## Crystals that contain chlorine: net spin moment per atom and band gap

For 8 crystals that contain chlorine, net spin moment per atom and band gap were calculated with r2SCAN using the unnamed plane-wave code. The results are tabulated below.

```
crystal     structure  net moment per atom (μB)  band gap (eV)
NiCl        rock salt                       0.5            0.0
Rb3Cr2Cl9    P6_3/mmc                       0.4            2.4
CoPtCl6           R-3                       0.4            1.3
K6MnCl8         Fm-3m                       0.3            4.0
K4Na2MnCl8     I4/mmm                       0.3            3.9
Rb3Mo2Cl9    P6_3/mmc                       0.3            1.5
PaCl4        I4_1/amd                       0.2            0.6
RbCuCl3      P6_3/mmc                       0.2            0.0
```

No clear link between the net spin moment per atom and the band gap appears here.